# Results for band gap and mean nearest-neighbour distance of crystals of space group C2

Calculated values of the band gap and mean nearest-neighbour distance are given below for 9 crystals of space group C2. They were obtained with PBEsol, using the unnamed plane-wave code. It should be borne in mind that the mean atomic mass is determined by the chemical formula alone and was not calculated.

| crystal | band gap (eV) | mean nearest-neighbour distance (Å) | mean atomic mass (u) |
|---|---|---|---|
| LiNiP2O7 | 0.00 | 1.6117 | 22 |
| Si2SnO6 | 3.34 | 1.6604 | 30 |
| Na3LiNb4O12 | 3.76 | 1.9766 | 32 |
| Si3Ge | 0.89 | 2.3852 | 39 |
| Ga3InB2P6 | 0.89 | 2.1210 | 44 |
| Zn2Si2As3P | 1.03 | 2.3237 | 55 |
| Mg2GeSnAs2P2 | 1.04 | 2.4384 | 56 |
| Sr3Cu2PbO6 | 0.00 | 2.1216 | 58 |
| Sc2GeTe2Se2 | 0.22 | 2.6661 | 82 |

- The mean nearest-neighbour distance and the mean atomic mass are broadly related in the same sense, a larger mean nearest-neighbour distance usually going with a higher mean atomic mass.
- Comparison of Si3Ge with Sr3Cu2PbO6 shows a departure from this pattern. The mean nearest-neighbour distance of Si3Ge is larger (2.3852 Å compared with 2.1216 Å), whereas its mean atomic mass is lower (39 u compared with 58 u).
- The mean nearest-neighbour distance ranges from 1.6117 Å for LiNiP2O7 to 2.6661 Å for Sc2GeTe2Se2.